We calculate the mean nearest-neighbour distance, formation energy and density of states near the Fermi level of 9 crystals that contain vanadium. We use LDA and run the calculations in GPAW. The table below shows the results. No calculation gives the mean atomic mass. We take it from the formula.

| crystal | mean nearest-neighbour distance (Å) | formation energy (eV/atom) | DOS within 0.2 eV of the Fermi level (states/eV per atom) | mean atomic mass (u) |
|---|---|---|---|---|
| VO2 (P4_2/mnm) | 1.880 | -2.6982 | 0.781 | 27.65 |
| V6PN2 (P312) | 1.999 | -0.8605 | 0.678 | 40.52 |
| VO (rock salt) | 2.046 | -1.8129 | 1.079 | 33.47 |
| TaV3C4 (Pm-3m) | 2.098 | -0.5069 | 0.526 | 47.73 |
| TaVC2 (P-6m2) | 2.138 | -0.1573 | 0.940 | 63.98 |
| SrVSeO2 (P4/mmm) | 2.208 | -2.0872 | 0.447 | 49.91 |
| TiVSi4 (F222) | 2.470 | -0.5979 | 0.323 | 35.19 |
| TiVGe2 (P-6m2) | 2.589 | -0.3703 | 0.654 | 61.02 |
| VMo2 (I4/mmm) | 2.630 | -0.1264 | 0.531 | 80.95 |

VMo2 has the largest mean nearest-neighbour distance in the table, at 2.630 Å. VO2 has the smallest, at 1.880 Å. Crystals with a larger mean nearest-neighbour distance mostly have a higher mean atomic mass as well. TaV3C4 has a mean nearest-neighbour distance of 2.098 Å and a mean atomic mass of 47.73 u. TiVSi4 has a larger mean nearest-neighbour distance, 2.470 Å. Its mean atomic mass, 35.19 u, is nonetheless lower. This pair goes against the trend.